The table lists the volume per atom, formation energy and minimum optical phonon frequency of 8 crystals of three elements, calculated with MACE-MPA-0 in MACE.

```
crystal	volume per atom (Å³)	formation energy (eV/atom)	min. optical phonon at Γ (cm⁻¹)
ScAl3O6 (Cm)	9.901	-3.1927	122.89
TiRuO4 (Pmn2_1)	10.887	-2.1162	-121.45
Sc7AlN8 (C2/m)	11.154	-1.8289	151.46
Sc2BC2 (I4/mmm)	11.673	-0.6330	201.31
MnWAs (P4/nmm)	14.203	0.0668	44.10
Ti3PtSi4 (Amm2)	14.254	-0.5594	92.81
Si3Ge3P8 (Pm)	21.583	0.0901	-127.80
Na6SeC (P-6m2)	23.342	0.1044	-61.08
```

Extremes of formation energy: maximum 0.1044 eV/atom (Na6SeC), minimum -3.1927 eV/atom (ScAl3O6). The table shows a broad positive relation between formation energy and volume per atom: a higher formation energy usually accompanies a larger volume per atom.

Counter to this, MnWAs combines a higher formation energy than Ti3PtSi4 (0.0668 eV/atom against -0.5594 eV/atom) with a smaller volume per atom (14.203 Å³ against 14.254 Å³). The 3 crystals that contain scandium have a mean formation energy of -1.8849 eV/atom, the remaining ones -0.4829 eV/atom.

A negative value in the phonon table stands for an imaginary frequency. The presence of an imaginary frequency means the structure is not stable as given.